The maximum zone-centre phonon frequency without LO shift, shear modulus and Poisson's ratio given below were computed for 7 crystals that contain silver at the SevenNet-l3i5+D3(BJ) level, with SevenNet used for all runs.

| crystal | structure | max. phonon at Γ, no LO shift (cm⁻¹) | shear modulus (GPa) | Poisson's ratio |
|---|---|---|---|---|
| LiNbAgSbO6 | R3 | 811.8 | 72.7 | 0.2935 |
| LiTaNbAgO6 | R3 | 750.0 | 23.9 | 0.3716 |
| Cr2CuAgO4 | C2/m | 617.2 | 35.9 | 0.3809 |
| LaAgTeO | P3m1 | 333.8 | 10.1 | 0.4203 |
| LaAgSeO | P3m1 | 273.2 | 11.7 | 0.4160 |
| CdAg2GeSe4 | I-42m | 259.9 | 9.0 | 0.4182 |
| Na3Ag2Cl5 | C2/m | 198.5 | 12.0 | 0.3477 |

The lowest Poisson's ratio is obtained for LiNbAgSbO6 (0.2935) and the highest Poisson's ratio for LaAgTeO (0.4203). A higher Poisson's ratio mostly goes together with a lower shear modulus in this table. An exception is found for Cr2CuAgO4 and Na3Ag2Cl5: Cr2CuAgO4 has the higher Poisson's ratio of the two (0.3809 against 0.3477), yet its shear modulus is higher (35.9 GPa against 12.0 GPa).